# Calculated electron affinity, band gap and ionisation energy of films that contain strontium

Using HSE06@PBE in GPAW 26.7.0, the electron affinity, band gap and ionisation energy were calculated for 10 films that contain strontium, and these values make up the table below. For the structures, I used geometries that had been relaxed earlier with PBE.

| crystal | crystal structure | film | electron affinity (eV) | band gap (eV) | ionisation energy (eV) |
|---|---|---|---|---|---|
| SrMoO4(001) | I4_1/a | 12.2 Å | 2.9 | 5.473 | 8.4 |
| SrTe2(001) | Pa-3 | 4.0 Å | 2.8 | 2.221 | 5.0 |
| Sr4Sb2O(100) | I4/mmm | 10.0 Å | 2.3 | 0.867 | 3.1 |
| Sr2ZrSnO6(100) | I4/m | 5.8 Å | 2.1 | 4.527 | 6.6 |
| SrHfCO(11-20) | R3m | 3.4 Å | 2.0 | 1.253 | 3.3 |
| BaSrCl4(110) | – | 10 Å, Sr at the surface | 1.6 | 5.815 | 7.4 |
| Sr2MgB2O6(100) | C2/m | 4.0 Å | 1.3 | 4.099 | 5.4 |
| Sr2PdO3(100) | Immm | 3.6 Å | 1.2 | 1.810 | 3.0 |
| SrCa2F6(110) | Immm | 13.0 Å | 1.1 | 8.519 | 9.7 |
| BaSrO2(110) | P4/mmm | 10.9 Å | 1.0 | 3.275 | 4.3 |

In most cases, the crystals with a higher ionisation energy are also the ones whose band gap is larger, so the two properties tend to rise together. One exception can be seen when comparing SrMoO4(001) with BaSrCl4(110). Although SrMoO4(001) has the higher ionisation energy (8.4 eV against 7.4 eV), its band gap of 5.473 eV is smaller than that of BaSrCl4(110), which is 5.815 eV. The mean band gap of the other crystals is 5.518 eV, while the 7 that contain oxygen reach a mean of 3.043 eV.